### Table of formation energy, Young's modulus and lattice parameter a for crystals of space group P2/m that contain gold

Calculated values only: formation energy, Young's modulus and lattice parameter a of 6 crystals of space group P2/m that contain gold, obtained with SevenNet 0.13.0 at the SevenNet-0 level.

| crystal | formation energy (eV/atom) | Young's modulus (GPa) | a (Å) |
|---|---|---|---|
| Au2PdPt | 0.00 | 76 | 4.9696 |
| Cu3AuSn4 | -0.07 | 46 | 5.2496 |
| In6CoCu2Au3 | -0.07 | 41 | 5.4695 |
| In6Co2CuAu3 | -0.03 | 48 | 5.4983 |
| Ni3Ag3Au2Sn4 | -0.07 | 29 | 6.1195 |
| Cu3Ag3Au2Sn4 | 0.00 | 24 | 6.7031 |

The Young's modulus mostly runs against the lattice parameter a here, with some exceptions. Not every pair fits. In6Co2CuAu3 has 5.4983 Å for the lattice parameter a and Cu3AuSn4 has 5.2496 Å, but the Young's modulus of In6Co2CuAu3 (48 GPa) is higher than that of Cu3AuSn4 (46 GPa). The 3 crystals that contain tin have a mean Young's modulus of 33 GPa. The others average 55 GPa.